### Lattice parameter a and formation energy of crystals of space group I-42d that contain antimony

Each of the 7 crystals of space group I-42d that contain antimony in the table was calculated with r2SCAN in VASP 6.6.1, and the table gives the resulting lattice parameter a and formation energy.

```
crystal   a (Å)  formation energy (eV/atom)
CdSnSb2  6.5713                     -0.0867
MgGeSb2  6.4274                     -0.1340
CdSiSb2  6.3487                      0.0162
ZnSnSb2  6.3126                     -0.1081
ZnSiSb2  6.0679                     -0.0184
BSi2Sb   5.3438                      0.1343
CuSbN2   4.7492                      0.4760
```

In formation energy, the table spans from MgGeSb2, at -0.1340 eV/atom, up to CuSbN2, at 0.4760 eV/atom. There is a general tendency for a larger lattice parameter a to go with a lower formation energy. The comparison of CdSnSb2 with MgGeSb2 runs against the tendency: the lattice parameter a of CdSnSb2 is larger (6.5713 Å against 6.4274 Å), whereas its formation energy is higher (-0.0867 eV/atom against -0.1340 eV/atom).